For 7 crystals of space group Pmn2_1 that contain lead, mean nearest-neighbour distance, density and lattice parameter c were calculated with SevenNet-l3i5, using SevenNet 0.13.0.

| crystal | mean nearest-neighbour distance (Å) | density (g/cm³) | c (Å) |
|---|---|---|---|
| Ge2SnPb | 2.69 | 6.3 | 6.307 |
| CaPbH4 | 2.29 | 5.3 | 6.996 |
| SrSn2PbO6 | 2.18 | 7.5 | 5.808 |
| SrIr2PbO6 | 2.13 | 10.0 | 5.646 |
| SrRu2PbO6 | 2.12 | 7.8 | 5.640 |
| SrTi2PbO6 | 2.02 | 6.4 | 5.716 |
| PbSO4 | 1.66 | 5.3 | 5.058 |

- The lattice parameter c is largest for CaPbH4, at 6.996 Å, and smallest for PbSO4, at 5.058 Å.
- Where the lattice parameter c is larger, the mean nearest-neighbour distance is usually larger too.
- An exception: CaPbH4 has a larger lattice parameter c than Ge2SnPb (6.996 Å against 6.307 Å), while its mean nearest-neighbour distance is smaller (2.29 Å against 2.69 Å).

Calculations of this kind leave open whether all these crystals can be made. Some exist only on paper.